**Survey of crystals of the CsCl type: lattice parameters a**

Calculations with LDA in VASP 6.6.1 give the lattice parameters a of the 12 crystals of the CsCl type listed below. Mean atomic masses are given by the formula of each crystal and are not results of the calculations.

| crystal | a (Å) | mean atomic mass (u) |
|---|---|---|
| MgO | 2.58 | 20 |
| LiV | 2.89 | 29 |
| NaCl | 3.37 | 29 |
| AlRu | 2.96 | 64 |
| TiRu | 3.02 | 74 |
| SnS | 3.46 | 75 |
| ZrCu | 3.20 | 77 |
| LaTi | 3.64 | 93 |
| CuI | 3.50 | 95 |
| IrB | 2.67 | 102 |
| CeZn | 3.51 | 103 |
| SrLa | 4.31 | 113 |

The lattice parameter a ranges from 2.58 Å for MgO to 4.31 Å for SrLa. Crystals with a higher mean atomic mass mostly have a larger lattice parameter a as well.

Compare IrB with NaCl: a higher mean atomic mass for IrB (102 u against 29 u) comes with a smaller lattice parameter a (2.67 Å against 3.37 Å). IrB and CeZn have nearly the same mean atomic mass, 102 u and 103 u, but clearly different lattice parameters a: 2.67 Å and 3.51 Å.